Calculated values of ionisation energy and minimum direct gap for 16 films with (11-20) faces that contain oxygen follow. Method: HSEsol. Program: VASP. All structures had been relaxed with PBEsol prior to the calculations.

| crystal | crystal structure | film | ionisation energy (eV) | minimum direct gap (eV) |
|---|---|---|---|---|
| Sc2AlCu3O6(11-20) | – | 10 Å, Al at the surface | 6.1 | 3.6 |
| Mg3ZnO4(11-20) | R-3m | 7.5 Å | 5.7 | 2.8 |
| YSc2Cu3O6(11-20) | – | 10 Å, Y at the surface | 4.0 | 3.0 |
| KBrO3(11-20) | R3m | 5.9 Å | 7.8 | 6.1 |
| GaCuO2(11-20) | P6_3/mmc | 4.5 Å | 5.6 | 2.0 |
| WO3(11-20) | P6/mmm | 8.6 Å | 7.9 | 1.8 |
| CdO(11-20) | wurtzite | 7.2 Å | 6.9 | 1.9 |
| YCuSO(11-20) | R3m | 11.4 Å | 4.7 | 2.6 |
| Al2CO(11-20) | P-6m2 | 6.9 Å | 5.9 | 3.5 |
| Sc2InCu3O6(11-20) | – | 10 Å, In at the surface | 5.1 | 2.1 |
| CuScO2(11-20) | – | 10 Å, Sc at the surface | 5.0 | 3.6 |
| Zn3CdO4(11-20) | P3m1 | 6.6 Å | 7.1 | 2.6 |
| MgZn3O4(11-20) | R3m | 8.1 Å | 6.9 | 3.2 |
| ScInSO(11-20) | – | 7 Å, O at the surface | 4.8 | 2.1 |
| ScZnAlO4(11-20) | R3m | 6.5 Å | 6.5 | 4.2 |
| Ba2SO(11-20) | R-3m | 4.1 Å | 4.5 | 3.1 |

Across these crystals, the ionisation energy does not follow the minimum direct gap in any clear way. Of the listed crystals, 3 contain sulfur. Their mean ionisation energy is 4.7 eV, against 6.2 eV for the remainder. WO3(11-20) has the highest ionisation energy in the table (7.9 eV), and YSc2Cu3O6(11-20) has the lowest ionisation energy (4.0 eV).